Calculated values of the effective electron mass, density, band gap and volume per atom are reported for 8 crystals that contain tellurium. VASP 6.6.1 was used throughout, with rev-vdW-DF2 as the method. It should be kept in mind that such calculations give no indication of whether every one of these crystals can be synthesized. Some are known only on paper.

\begin{tabular}{lrrrrr}
\hline
crystal & structure & electron mass (mₑ) & density (g/cm³) & band gap (eV) & volume per atom (Å³) \\
\hline
TeI4 & I4\_1/amd & 1.05 & 5.06 & 1.4 & 41.670 \\
Ge4SnTe2S3 & R3m & 0.34 & 5.24 & 0.3 & 24.108 \\
Cd2TeS & P-4m2 & 0.05 & 5.30 & 0.4 & 30.140 \\
ScBiSb2Te6 & R3m & 0.53 & 6.46 & 0.4 & 32.475 \\
WMo3Te6Se2 & Pmm2 & 0.61 & 7.97 & 0.7 & 24.225 \\
WMoTe3S & Pm & 0.60 & 8.11 & 0.5 & 23.719 \\
WMo3Te8 & P-6m2 & 0.49 & 8.14 & 0.7 & 25.376 \\
Bi4Te3O3 & R3m & 0.19 & 8.65 & 0.3 & 24.314 \\
\hline
\end{tabular}

Of all entries, TeI4 shows the largest effective electron mass (1.05 mₑ) and Cd2TeS the smallest (0.05 mₑ). A tendency for the effective electron mass to be larger in crystals whose band gap is larger can be seen in the table. A deviation is observed for Cd2TeS compared with Ge4SnTe2S3. Its band gap is larger (0.4 eV against 0.3 eV), but its effective electron mass (0.05 mₑ) is smaller than that of Ge4SnTe2S3 (0.34 mₑ).